The densities of states near the Fermi level of 7 crystals of space group Amm2 were computed with PBE in CP2K. The table collects the results. Structural relaxation had been done with PBEsol before these calculations. The mean atomic mass needs no calculation. It follows from the formula.

```
crystal     mean atomic mass (u)  DOS within 0.2 eV of the Fermi level (states/eV per atom)
VMnB2                         32                                                       0.60
NbMnB2                        42                                                       0.50
TaMnB2                        64                                                       0.46
NbWO5                         51                                                       0.45
Au2GeSbP                     124                                                       0.39
NbSi3Ge2C2                    43                                                       0.33
HfTa3CN3                      97                                                       0.29
```

The density of states near the Fermi level tends to fall as the mean atomic mass rises. An exception is TaMnB2. Its mean atomic mass is higher than that of NbSi3Ge2C2 (64 u against 43 u), but its density of states near the Fermi level is higher: 0.46 states/eV per atom against 0.33 states/eV per atom. At 0.60 states/eV per atom, the density of states near the Fermi level of VMnB2 is the highest in the set. The density of states near the Fermi level of HfTa3CN3 is the lowest, at 0.29 states/eV per atom. The mean density of states near the Fermi level is 0.52 states/eV per atom over the 3 crystals that contain boron and 0.36 states/eV per atom over the remaining ones.